# Crystals of two elements and their calculated extinction coefficient at 193 nm, refractive index at 589 nm, refractive index at 193 nm and extinction coefficient at 589 nm

Each of the 9 crystals of two elements in the table was calculated with PBEsol using Elk 10.4.9, and the columns give their extinction coefficient at 193 nm, refractive index at 589 nm, refractive index at 193 nm and extinction coefficient at 589 nm. The crystal structures used here had been relaxed beforehand with r2SCAN.

| crystal | structure | extinction coefficient at 193 nm | refractive index at 589 nm | refractive index at 193 nm | extinction coefficient at 589 nm |
|---|---|---|---|---|---|
| PbO2 | rutile | 0.803 | 2.49 | 2.08 | 0.6 |
| TaPt | CsCl type | 2.809 | 0.68 | 1.77 | 3.3 |
| Al2Mo3 | P4/mbm | 1.608 | 4.14 | 1.65 | 2.6 |
| Ga2Mo3 | P4/mbm | 1.610 | 4.07 | 1.59 | 2.6 |
| NbPt | CsCl type | 2.568 | 1.23 | 1.51 | 3.1 |
| ZnS | rock salt | 2.348 | 3.55 | 1.45 | 0.0 |
| Pd3Sn | Cu3Au type | 1.832 | 3.21 | 1.42 | 4.8 |
| CdS | rock salt | 1.903 | 3.67 | 1.40 | 0.2 |
| InTe | rock salt | 2.186 | 4.48 | 1.18 | 3.6 |

The extinction coefficient at 589 nm ranges from 0.0 for ZnS to 4.8 for Pd3Sn. For these crystals, the extinction coefficient at 193 nm and the extinction coefficient at 589 nm appear to be unrelated.